For 14 crystals of space group C2/m we calculated densities of states near the Fermi level with PBEsol, using GPAW, and collected the results in the table. All structures used here come from a prior relaxation with PBE. The mean atomic mass needs no calculation, since the formula already fixes it.

| crystal | DOS within 0.2 eV of the Fermi level (states/eV per atom) | mean atomic mass (u) |
|---|---|---|
| TiTa3C4 | 0.308 | 79.85 |
| Ti2Ta3C5 | 0.309 | 69.86 |
| Cu6Pt | 0.331 | 82.34 |
| InAg | 0.334 | 111.34 |
| Al5Ag | 0.348 | 40.46 |
| MgAu2SnSe4 | 0.358 | 106.60 |
| Al3Ga2 | 0.402 | 44.08 |
| CoMo2S4 | 0.521 | 54.15 |
| In2Ni3Bi2 | 0.526 | 117.67 |
| LaZrFe4Si4 | 0.798 | 56.59 |
| LaTaFe4Si4 | 0.850 | 65.56 |
| Fe3CoNi2 | 0.907 | 57.31 |
| LaTiFe4Si4 | 0.947 | 52.25 |
| Cu2Pd5 | 1.266 | 94.17 |

Cu2Pd5 tops the table in density of states near the Fermi level with 1.266 states/eV per atom, while TiTa3C4 comes last with 0.308 states/eV per atom. We see no clear relation between the mean atomic mass and the density of states near the Fermi level here.